### Effective electron mass, Debye temperature and elastic constant C11 for a set of crystals with the half-Heusler structure

Listed here are 8 crystals with the half-Heusler structure together with their effective electron mass, Debye temperature and elastic constant C11, each obtained from an r2SCAN calculation in VASP.

```
crystal  electron mass (mₑ)  elastic Debye temperature (K)  C11 (GPa)
LaPtSb                 0.03                          192.0      162.1
YPtSb                  0.05                          273.1      177.8
ScPtSb                 1.11                          304.2      191.3
HfPdSi                 0.68                          335.3      218.2
YNiSb                  0.75                          350.9      204.0
TaFeSb                 0.35                          374.9      358.7
HfNF                   1.16                          452.2      502.1
NbCoGe                 1.67                          487.3      343.4
```

Among these crystals, NbCoGe has the largest effective electron mass, at 1.67 mₑ, and LaPtSb the smallest, at 0.03 mₑ. In general, the Debye temperature tends to be higher where the effective electron mass is larger, though not in every case. ScPtSb goes against this trend. Its effective electron mass is larger than that of TaFeSb, 1.11 mₑ against 0.35 mₑ. Yet its Debye temperature is lower, 304.2 K against 374.9 K. The series ScPtSb 1.11 mₑ, YPtSb 0.05 mₑ, LaPtSb 0.03 mₑ replaces one element by the next heavier one in its group, and the effective electron mass decreases each time. Averaged over the 5 crystals that contain antimony, the effective electron mass is 0.46 mₑ, compared with 1.17 mₑ for the rest.